Collected below are 17 crystals that contain tin and their longitudinal speed of sound, Poisson's ratio and density, each value the result of a PBE calculation in CP2K.

| crystal | structure | longitudinal speed of sound (km/s) | Poisson's ratio | density (g/cm³) |
|---|---|---|---|---|
| SiSnC2 | I-42d | 7.895 | 0.18 | 5.4 |
| Si5Sn | P3m1 | 6.755 | 0.22 | 3.1 |
| SrSnO3 | cubic perovskite | 6.385 | 0.22 | 6.0 |
| Ba2TiSnO6 | Fm-3m | 6.474 | 0.22 | 6.3 |
| BaSrTiSnO6 | Pmm2 | 6.169 | 0.23 | 5.8 |
| Ba2ZrSnO6 | P4/mmm | 6.346 | 0.23 | 6.4 |
| SnPb6Te7 | R-3 | 3.083 | 0.23 | 7.6 |
| Si2GeSn | Fmm2 | 5.062 | 0.26 | 3.9 |
| Mg4SnN4 | P-43m | 6.938 | 0.26 | 3.6 |
| Sn3N4 | I-43d | 4.743 | 0.27 | 6.3 |
| GeSn2Pb | Pmm2 | 3.118 | 0.27 | 6.1 |
| TiNiSn | half-Heusler | 5.445 | 0.27 | 7.0 |
| SnO2 | rutile | 6.274 | 0.28 | 6.5 |
| WSnO4 | P4/mmm | 6.078 | 0.29 | 9.3 |
| LaSn2Pb | P4/mmm | 3.122 | 0.32 | 8.2 |
| Pt3Sn | Cu3Au type | 4.002 | 0.36 | 17.3 |
| SnSiO4 | F-43m | 7.027 | 0.39 | 2.6 |

Where the density is higher, the longitudinal speed of sound is mostly lower. The tendency has exceptions, among them WSnO4 and GeSn2Pb. Although the density of WSnO4 is higher, at 9.3 g/cm³ against 6.1 g/cm³, its longitudinal speed of sound is higher: 6.078 km/s against 3.118 km/s. Split the table in two. The 3 crystals that contain lead average 3.108 km/s in longitudinal speed of sound, the remainder 6.114 km/s.